The table lists the volume per atom and effective electron mass of 8 crystals of 5 elements, calculated with r2SCAN+D3(BJ) in VASP.

```
crystal         structure  volume per atom (Å³)  electron mass (mₑ)
Li2C2SN2O              Pm                 14.49                 1.6
K3NaTeSeO6             P3                 17.22                 1.3
W3MoTe2Se5S            Pm                 21.53                 0.7
Sc4SbAs3Te4Se8        R3m                 25.43                 0.3
AlGa2Tl3Se3S3          Cm                 25.64                 0.1
Sc4Sb3AsTe4Se8        R3m                 26.64                 0.4
Bi3SbTeSe3S2           Cm                 28.53                 0.2
Bi4Sb2Te3Se4S2        P-1                 29.65                 0.2
```

- Where the volume per atom is larger, the effective electron mass is mostly smaller.
- The tendency does not hold for Bi3SbTeSe3S2 and AlGa2Tl3Se3S3. Although Bi3SbTeSe3S2 has the larger volume per atom of the two (28.53 Å³, 25.64 Å³), its effective electron mass of 0.2 mₑ is larger than the 0.1 mₑ of AlGa2Tl3Se3S3.
- At 1.6 mₑ, the effective electron mass of Li2C2SN2O is the largest in the table. That of AlGa2Tl3Se3S3, 0.1 mₑ, is the smallest.
- Crystals that contain antimony (4 of them) have an average effective electron mass of 0.3 mₑ, and the others one of 0.9 mₑ.